### Densities across a set of crystals that contain tellurium

What follows is a table of 11 crystals that contain tellurium together with their densities. The values are not measured but calculated, using r2SCAN+D3(BJ) as implemented in the unnamed code. Unlike the other columns, the mean atomic mass requires no calculation of this kind, since it is fixed by the formula alone.

| crystal | structure | mean atomic mass (u) | density (g/cm³) |
|---|---|---|---|
| Sn3TeSe8 | R-3m | 93.0 | 5.730 |
| AlAgTe2 | P3m1 | 97.5 | 6.121 |
| ScBiTe2S | R3m | 108.2 | 6.170 |
| MgHg4Te4Se | R3m | 141.6 | 7.055 |
| HgCdTe2 | R3m | 142.1 | 6.794 |
| Bi2TeSe2 | Cm | 140.7 | 7.447 |
| GaInTeSe2 | R3m | 94.0 | 6.165 |
| AlGaTe2 | P3m1 | 88.0 | 4.744 |
| GaInTe2 | P6_3mc | 109.9 | 5.503 |
| Al3GaGeSb2Te | Cm | 74.3 | 4.464 |
| Ga3Tl3TeSe5 | Cm | 112.1 | 6.493 |

- Among these crystals the density is highest for Bi2TeSe2, at 7.447 g/cm³, and lowest for Al3GaGeSb2Te, at 4.464 g/cm³.
- A tendency can be seen between the two properties, in that a higher mean atomic mass usually comes with a higher density.
- Compare GaInTe2 and GaInTeSe2. Although the mean atomic mass of GaInTe2 is higher (109.9 u against 94.0 u), its density (5.503 g/cm³) is lower than the 6.165 g/cm³ of GaInTeSe2.
- Although the atoms of GaInTe2 are heavier, GaInTe2 is the less dense of the two, because those atoms take up more room: the volume per atom is 33.175 Å³ for GaInTe2 against 25.322 Å³ for GaInTeSe2. Since density is the mean atomic mass divided by the volume per atom, this larger volume accounts for the result entirely.
- Averaged over the 3 crystals that contain aluminium, the density comes to 5.110 g/cm³, compared with 6.420 g/cm³ for the remainder.

The calculations leave open whether all of the crystals considered can be made, and a number of them exist only on paper.